The following table lists 8 crystals that contain palladium together with their product of resistivity and mean free path and Fermi velocity, values that were obtained from PBE calculations carried out in GPAW.

| crystal | structure | resistivity × mean free path (×10⁻¹⁶ Ω m²) | mean Fermi velocity (×10⁵ m/s) |
|---|---|---|---|
| Fe3Pd | Cu3Au type | 6.6 | 3.028 |
| BePd | CsCl type | 7.8 | 5.981 |
| MgPd | CsCl type | 8.2 | 7.892 |
| LiPd2Sb | Heusler | 9.2 | 7.746 |
| Au3Pd | Cu3Au type | 10.0 | 8.035 |
| Pd2Si | I4/mmm | 10.2 | 7.143 |
| LiPd | WC type | 11.9 | 7.368 |
| NbPd3 | I4/mmm | 13.3 | 4.406 |

The highest Fermi velocity in the table is found for Au3Pd, namely 8.035 ×10⁵ m/s, and the lowest for Fe3Pd, namely 3.028 ×10⁵ m/s. For the crystals considered here, knowing the Fermi velocity says little about the product of resistivity and mean free path, as no consistent relation between them can be seen.